The table below covers 6 point defects in crystals that contain lithium. For each one it gives the outward shift of the neighbours and maximum shift of a host atom as I computed them with AM05 in SIESTA 5.4.2.

| crystal | crystal structure | defect | mean outward shift of neighbours (Å) | max. shift of a host atom (Å) |
|---|---|---|---|---|
| LiAl | I4_1/amd | Al-on-Li antisite, −0.75% biaxial strain in the (001) plane, cell of 32 atoms | 0.02 | 0.038 |
| LiMgSb | half-Heusler | Li vacancy, cell of 47 atoms | -0.25 | 0.589 |
| Li4In2CdPd | R3m | Cd vacancy, cell of 31 atoms | -0.02 | 0.153 |
| Li6BrClO2 | P4/mmm | Li vacancy (2-fold site), cell of 29 atoms | 0.12 | 0.117 |
| LiHg | CsCl type | Hg vacancy, cell of 31 atoms | -0.10 | 0.100 |
| Li6SbAs | R-3m | Li vacancy (next to 1 As, 4 Li and 3 Sb), cell of 31 atoms | -0.33 | 0.798 |

Of all the entries, the Li vacancy in Li6SbAs comes out with the largest maximum shift of a host atom (0.798 Å), while the smallest maximum shift of a host atom belongs to the Al-on-Li antisite in LiAl (0.038 Å). I see a tendency for a larger outward shift of the neighbours to come with a smaller maximum shift of a host atom, with a few entries that don't follow it. One case that doesn't fit is the Cd vacancy in Li4In2CdPd compared with the Hg vacancy in LiHg. The outward shift of the neighbours of the Cd vacancy in Li4In2CdPd is -0.02 Å and that of the Hg vacancy in LiHg is -0.10 Å, but the maximum shift of a host atom of the Cd vacancy in Li4In2CdPd (0.153 Å) is larger than the 0.100 Å of the Hg vacancy in LiHg.